The bulk modulus and c-axis phonon-limited resistivity at 300 K of crystals that contain niobium

The unnamed code was used with PBEsol to calculate the bulk modulus and c-axis phonon-limited resistivity at 300 K of 19 crystals that contain niobium. The table gives the results.

```json
[
  {"crystal": "KSrNb2O6", "structure": "P4/mmm", "bulk modulus (GPa)": 191.2, "c-axis phonon-limited resistivity at 300 K (μΩ cm)": 12},
  {"crystal": "TiNbAl2", "structure": "I4/mmm", "bulk modulus (GPa)": 138.6, "c-axis phonon-limited resistivity at 300 K (μΩ cm)": 24},
  {"crystal": "NbAlC", "structure": "R3m", "bulk modulus (GPa)": 191.5, "c-axis phonon-limited resistivity at 300 K (μΩ cm)": 24},
  {"crystal": "NbAlCuAg", "structure": "P4mm", "bulk modulus (GPa)": 150.2, "c-axis phonon-limited resistivity at 300 K (μΩ cm)": 15},
  {"crystal": "HfNbCN", "structure": "P4/mmm", "bulk modulus (GPa)": 297.9, "c-axis phonon-limited resistivity at 300 K (μΩ cm)": 18},
  {"crystal": "NbAlRh2", "structure": "P4/mmm", "bulk modulus (GPa)": 229.2, "c-axis phonon-limited resistivity at 300 K (μΩ cm)": 10},
  {"crystal": "HfNbC2", "structure": "P4/mmm", "bulk modulus (GPa)": 284.5, "c-axis phonon-limited resistivity at 300 K (μΩ cm)": 15},
  {"crystal": "Ta2NbVC2", "structure": "P3m1", "bulk modulus (GPa)": 250.5, "c-axis phonon-limited resistivity at 300 K (μΩ cm)": 29},
  {"crystal": "NbRuGe", "structure": "P-6m2", "bulk modulus (GPa)": 227.8, "c-axis phonon-limited resistivity at 300 K (μΩ cm)": 18},
  {"crystal": "HfNbN2", "structure": "P6_3/mmc", "bulk modulus (GPa)": 304.8, "c-axis phonon-limited resistivity at 300 K (μΩ cm)": 32},
  {"crystal": "NbAlWC", "structure": "P6_3mc", "bulk modulus (GPa)": 205.6, "c-axis phonon-limited resistivity at 300 K (μΩ cm)": 41},
  {"crystal": "TaNb3", "structure": "P4/mmm", "bulk modulus (GPa)": 188.9, "c-axis phonon-limited resistivity at 300 K (μΩ cm)": 17},
  {"crystal": "TiNb2", "structure": "CdI2 type", "bulk modulus (GPa)": 159.1, "c-axis phonon-limited resistivity at 300 K (μΩ cm)": 38},
  {"crystal": "Nb3W5", "structure": "R32", "bulk modulus (GPa)": 260.7, "c-axis phonon-limited resistivity at 300 K (μΩ cm)": 48},
  {"crystal": "Nb2W2CN3", "structure": "P3m1", "bulk modulus (GPa)": 361.3, "c-axis phonon-limited resistivity at 300 K (μΩ cm)": 76},
  {"crystal": "NbAl2W5", "structure": "P-4m2", "bulk modulus (GPa)": 252.2, "c-axis phonon-limited resistivity at 300 K (μΩ cm)": 24},
  {"crystal": "TaNbN", "structure": "P3m1", "bulk modulus (GPa)": 269.8, "c-axis phonon-limited resistivity at 300 K (μΩ cm)": 12},
  {"crystal": "NbAl5Rh4", "structure": "P4/mmm", "bulk modulus (GPa)": 195.9, "c-axis phonon-limited resistivity at 300 K (μΩ cm)": 15},
  {"crystal": "NbMo2", "structure": "CdI2 type", "bulk modulus (GPa)": 247.5, "c-axis phonon-limited resistivity at 300 K (μΩ cm)": 4}
]
```

The c-axis phonon-limited resistivity at 300 K is highest for Nb2W2CN3 and lowest for NbMo2. The values are 76 μΩ cm and 4 μΩ cm. Here the c-axis phonon-limited resistivity at 300 K does not follow the bulk modulus in any clear pattern. Of the crystals listed, 4 contain tungsten. Their c-axis phonon-limited resistivity at 300 K averages 47 μΩ cm, against 19 μΩ cm for the others.